Calculated volume per atom and minimum direct gap for crystals of four elements

The table lists the volume per atom and minimum direct gap of 6 crystals of four elements, all calculated with optB88-vdW in Quantum ESPRESSO.

```
crystal,volume per atom (Å³),minimum direct gap (eV)
SrCaPI (Pmm2),42.063,1.112
Na3CaYTe4 (P-43m),38.207,2.443
Na3CaYSe4 (P-43m),30.811,2.703
BiSbTeSe2 (R3m),30.459,0.421
SbAsTeSe2 (R3m),27.317,0.351
ScAl2InN4 (I-4),12.694,2.723
```

The minimum direct gap spans from 0.351 eV for SbAsTeSe2 to 2.723 eV for ScAl2InN4. We find no clear link between the volume per atom and the minimum direct gap for this set of crystals. Crystals that contain tellurium (3 in the table) reach a mean minimum direct gap of 1.072 eV, compared with 2.179 eV for the rest.